The calculations cover 8 crystals of space group P4/mmm that contain germanium. They were run with PBE in the unnamed code. The table collects the resulting volume per atom and density. The mean atomic mass is not a calculated result. It follows directly from the formula.

| crystal | volume per atom (Å³) | mean atomic mass (u) | density (g/cm³) |
|---|---|---|---|
| In3GeO2 | 29.7 | 74.85 | 4.182 |
| W2Ge3 | 23.9 | 117.11 | 8.149 |
| PdRuGe3 | 23.5 | 85.08 | 6.017 |
| Ge2TeO3 | 19.5 | 53.48 | 4.547 |
| PdGe3 | 18.5 | 81.08 | 7.264 |
| PtGe3 | 17.8 | 103.24 | 9.621 |
| NiGe3 | 17.2 | 69.15 | 6.687 |
| GaGeO | 15.1 | 52.78 | 5.792 |

PtGe3 has the highest density here, 9.621 g/cm³. In3GeO2 has the lowest, 4.182 g/cm³. A higher density usually means a higher mean atomic mass in this table. The link is a tendency, not an exact one. Compare GaGeO with In3GeO2. The density of GaGeO is higher, 5.792 g/cm³ against 4.182 g/cm³. But the mean atomic mass of GaGeO is lower, 52.78 u against 74.85 u. The atoms of In3GeO2 are heavier than those of GaGeO. Yet In3GeO2 is the less dense of the two. The reason is volume. Each atom of In3GeO2 takes up 29.7 Å³, against 15.1 Å³ for GaGeO. Density is mean atomic mass over volume per atom, so the extra room decides. Consider the 3 crystals that contain oxygen. Their density averages 4.840 g/cm³. For all other crystals, the average is 7.548 g/cm³. The series NiGe3 6.687 g/cm³, PdGe3 7.264 g/cm³, PtGe3 9.621 g/cm³ replaces one element by the next one down its group. The density goes up every time.